**Calculated volume per atom and formation energy for crystals that contain tin**

Each row is one of 12 crystals that contain tin. The columns give the volume per atom and formation energy. These are calculated values, obtained with PBEsol in CP2K. Not all of these crystals may be possible to make. Calculations of this kind do not show this. Some exist only on paper.

<table>
<tr><th>crystal</th><th>structure</th><th>volume per atom (Å³)</th><th>formation energy (eV/atom)</th></tr>
<tr><td>Ba2TiSnO6</td><td>P4/mmm</td><td>13.721</td><td>-2.68</td></tr>
<tr><td>Ti3SnO8</td><td>P3m1</td><td>25.529</td><td>-2.50</td></tr>
<tr><td>Ti2SnO6</td><td>C222</td><td>21.035</td><td>-2.35</td></tr>
<tr><td>BaTiSnPbO6</td><td>Pm</td><td>13.607</td><td>-2.29</td></tr>
<tr><td>ZrSnPb2O6</td><td>Fm-3m</td><td>14.287</td><td>-1.96</td></tr>
<tr><td>BaSn2PbO6</td><td>Fm-3m</td><td>14.440</td><td>-1.73</td></tr>
<tr><td>TiSn3TeSe3S4</td><td>Cm</td><td>25.293</td><td>-0.48</td></tr>
<tr><td>CdHgSn2PbS5</td><td>I4mm</td><td>23.517</td><td>-0.44</td></tr>
<tr><td>PdSn</td><td>R-3m</td><td>19.594</td><td>-0.26</td></tr>
<tr><td>GeSnN2</td><td>Ima2</td><td>14.425</td><td>0.02</td></tr>
<tr><td>Si7Ge3Sn2</td><td>P3m1</td><td>23.434</td><td>0.12</td></tr>
<tr><td>Si5Sn</td><td>P-6m2</td><td>22.543</td><td>0.14</td></tr>
</table>

Ti3SnO8 has the largest volume per atom in the table, 25.529 Å³. BaTiSnPbO6 has the smallest volume per atom, 13.607 Å³. In this table, the formation energy says little about the volume per atom. Of the crystals listed, 3 contain barium. On average their volume per atom is 13.923 Å³. The other crystals average 21.073 Å³.